### Densities of states near the Fermi level of crystals that contain rhenium

For 7 crystals that contain rhenium, the densities of states near the Fermi level were calculated with TPSS. The calculations were run in VASP 6.6.1, and the results are collected in the table below. The crystal structures had been relaxed with PBE+D3(BJ) before these calculations. Mean atomic masses are taken from the formula of each crystal.

```
crystal	structure	DOS within 0.2 eV of the Fermi level (states/eV per atom)	mean atomic mass (u)
ReWTe2S2	P-6m2	0.375	115
HfReSeS3	P3m1	0.459	90
VReTe2S2	P-6m2	0.526	93
TaReSe2S2	P3m1	0.732	98
ReSeS	P6_3mc	0.710	99
ReTeS	P-6m2	0.859	115
PtReSeS3	P3m1	0.868	93
```

Knowing the mean atomic mass of a crystal in this table says little about its density of states near the Fermi level. The density of states near the Fermi level ranges from 0.375 states/eV per atom for ReWTe2S2 to 0.868 states/eV per atom for PtReSeS3.